We calculated mean nearest-neighbour distance, formation energy and density for 12 crystals that contain aluminium. The method was AM05. The program was SIESTA. The results are listed below. The column of mean atomic mass comes from the chemical formula alone.

| crystal | structure | mean nearest-neighbour distance (Å) | mean atomic mass (u) | formation energy (eV/atom) | density (g/cm³) |
|---|---|---|---|---|---|
| AlIn3Au2 | Cmmm | 2.7123 | 127.6 | -0.21 | 9.64 |
| Al2In6Sb5As3 | C2 | 2.6331 | 98.5 | -0.15 | 5.25 |
| Al2In6SbAs7 | Amm2 | 2.5710 | 86.8 | -0.24 | 5.16 |
| Al2Cu | antifluorite | 2.4841 | 39.2 | -0.13 | 4.13 |
| Al3As2P | P3m1 | 2.4243 | 43.6 | -0.45 | 3.23 |
| AlGa2P3 | Cm | 2.3716 | 43.2 | -0.43 | 3.48 |
| Al5CuS8 | F-43m | 2.3111 | 32.5 | -0.98 | 3.05 |
| LaAlO3 | cubic perovskite | 2.0479 | 42.8 | -3.35 | 6.56 |
| ScAlN2 | P3m1 | 1.9456 | 25.0 | -1.61 | 3.37 |
| Al2GaInO6 | Cm | 1.8923 | 33.5 | -2.27 | 5.31 |
| Al3GaH12 | R-3m | 1.7493 | 10.2 | 0.06 | 1.40 |
| AlH3 | Fd-3m | 1.7455 | 7.5 | 0.00 | 1.05 |

The mean nearest-neighbour distance ranges from 1.7455 Å for AlH3 to 2.7123 Å for AlIn3Au2. A larger mean nearest-neighbour distance tends to go with a higher mean atomic mass. Al2Cu and AlGa2P3 run against this tendency. The mean nearest-neighbour distance of Al2Cu is larger, at 2.4841 Å against 2.3716 Å. Yet its mean atomic mass is lower, at 39.2 u against 43.2 u.

The data do not establish that all of these crystals can be made. A number of them have only been calculated.